**Point defects in crystals that contain scandium compared by change in volume per atom and distance to the site's neighbours**

We calculated the change in volume per atom and distance to the site's neighbours of 8 point defects in crystals that contain scandium with SevenNet-0, using SevenNet, and collect the values below.

```
crystal   crystal structure                      defect  change in volume (%)  mean distance to neighbours (Å)
ScAl5N6                  Cm   C-doped, cell of 36 atoms                 0.725                            1.974
YSc5N6                P-3m1  Ti-doped, cell of 36 atoms                -1.163                            2.181
ScAlInN3              P-3m1  Hf-doped, cell of 48 atoms                -0.007                            2.222
ScAlO3                 Pnma                    12.5% Hf                 0.881                            2.261
Sc3In2N5               R-3m                     6.67% C                 0.852                            2.302
YSc2N3                P-3m1                     16.7% C                 1.474                            2.308
Sc3AlN4                R-3m  Hg-doped, cell of 32 atoms                 3.935                            2.326
ScCo2Sn             Heusler  Lu-doped, cell of 32 atoms                 0.828                            2.761
```

At the top of the distance to the site's neighbours range stands Lu-doped ScCo2Sn with 2.761 Å. At the bottom stands C-doped ScAl5N6 with 1.974 Å. The change in volume per atom and the distance to the site's neighbours tend to move together. Where the change in volume per atom is larger, the distance to the site's neighbours is mostly larger too. ScAlO3 with 12.5% Hf and Lu-doped ScCo2Sn go against this tendency. ScAlO3 with 12.5% Hf has the larger change in volume per atom (0.881 % against 0.828 %), yet its distance to the site's neighbours, 2.261 Å, is smaller than that of Lu-doped ScCo2Sn, 2.761 Å. Among the 4 crystals that contain aluminium, the distance to the site's neighbours averages 2.196 Å. Outside this group the average is 2.388 Å.